This page gives calculated density and volume per atom for 17 crystals of two elements. The calculations were done in VASP at the SG4 level.

| crystal | density (g/cm³) | volume per atom (Å³) |
|---|---|---|
| SnTe (rock salt) | 6.71 | 30.48 |
| SnTe2 (CdI2 type) | 6.98 | 29.65 |
| InTe (I4/mmm) | 7.02 | 28.69 |
| BaGe2 (CdI2 type) | 5.86 | 26.69 |
| InSe (rock salt) | 6.63 | 24.26 |
| Al5Pt (I4/mcm) | 5.49 | 16.65 |
| AlAu (P4/nmm) | 11.36 | 16.36 |
| Al5Cu (I4/mcm) | 3.41 | 16.10 |
| CuAg7 (Fm-3m) | 10.57 | 16.07 |
| SiO2 (I-42d) | 2.14 | 15.54 |
| AgPd (P4/nmm) | 11.48 | 15.50 |
| Al2Cu (I4_1/amd) | 4.41 | 14.75 |
| OsRe7 (P-6m2) | 21.44 | 14.46 |
| AlPd (CsCl type) | 7.86 | 14.08 |
| Os7Re (P-6m2) | 22.58 | 13.95 |
| Al2Ni (I4_1/amd) | 4.49 | 13.88 |
| GaN (rock salt) | 7.42 | 9.37 |

We see no clear connection between the volume per atom and the density here. Density is the mean atomic mass divided by the volume per atom. With the mass in u and the volume in Å³, multiplying by 1.6605 gives g/cm³. Looking at the 3 crystals that contain tellurium, their volume per atom averages 29.61 Å³. The other crystals average 16.26 Å³. In terms of volume per atom, GaN sits at the low end with 9.37 Å³ and SnTe at the high end with 30.48 Å³. For Os7Re and Al2Ni the volume per atom is nearly the same (13.95 Å³ vs. 13.88 Å³), but the density differs noticeably (22.58 g/cm³ vs. 4.49 g/cm³).